## Change in volume per atom and distance to the site's neighbours across point defects in crystals that contain niobium

So what we're looking at is change in volume per atom and distance to the site's neighbours for 10 point defects in crystals that contain niobium, all calculated with PET-OMAD-S in UPET.

```
crystal   crystal structure                      defect  change in volume (%)  mean distance to neighbours (Å)
TaNbO5                   Pm  Zr-doped, cell of 28 atoms                   1.5                            2.076
NbMo2CN2              P-6m2   O-doped, cell of 24 atoms                   0.3                            2.208
Hf4NbN5                R-3m                      25% Ta                  -1.8                            2.209
TaNbC2                 R-3m  Mo-doped, cell of 28 atoms                  -0.5                            2.235
TaNbCN                  R3m                     14.3% O                   0.4                            2.343
Nb2AsP                 Imm2   S-doped, cell of 36 atoms                  -0.7                            2.539
TaNbAsP                  Cm                      25% Si                   0.9                            2.552
NbCo3            Cu3Au type  Zr-doped, cell of 32 atoms                   0.7                            2.579
NbAl5                  R-3c  Zr-doped, cell of 36 atoms                   1.3                            2.869
Nb3In                 Pm-3n  Ta-doped, cell of 32 atoms                   0.0                            3.053
```

The change in volume per atom spans from -1.8 % for Hf4NbN5 with 25% Ta up to 1.5 % for Zr-doped TaNbO5. Change in volume per atom and distance to the site's neighbours don't seem to be connected in any clear way for these crystals.